Below are calculated values of gap between filled and empty levels and maximum shift of a host atom for 10 point defects in crystals that contain indium. All calculations used r2SCAN+D3(BJ) in the unnamed code.

| crystal | crystal structure | defect | gap between filled and empty levels (eV) | max. shift of a host atom (Å) |
|---|---|---|---|---|
| AlIn5As6 | Cm | In-on-As antisite (site 5 of 6), cell of 24 atoms | 0.0 | 0.25 |
| In2SnTe | I-42d | Sn-on-Te antisite, cell of 32 atoms | 0.0 | 0.13 |
| In6Se5S | Cm | Li interstitial, cell of 37 atoms | 0.0 | 0.25 |
| TaInO4 | P2/c | Cu interstitial, cell of 25 atoms | 0.0 | 0.21 |
| AlGa3In3Sb7 | R3m | In interstitial, cell of 43 atoms | 0.0 | 2.69 |
| YAl6GaIn4N12 | P1 | N vacancy (site 2 of 12), cell of 23 atoms | 0.0 | 0.21 |
| AlIn5N6 | P3m1 | In vacancy (site 1 of 5), cell of 35 atoms | 0.1 | 0.19 |
| AlIn2Cu3O6 | C2/m | Al-on-Cu antisite (4-fold site), cell of 36 atoms | 0.5 | 0.44 |
| AlGaIn2O6 | P-6m2 | O vacancy (next to 1 Al), cell of 29 atoms | 1.0 | 0.17 |
| Ga3InS4 | P3m1 | O interstitial, cell of 33 atoms | 1.9 | 0.48 |

The extremes of maximum shift of a host atom are 2.69 Å for the In interstitial in AlGa3In3Sb7 and 0.13 Å for the Sn-on-Te antisite in In2SnTe. The data give no clear link between the maximum shift of a host atom and the gap between filled and empty levels.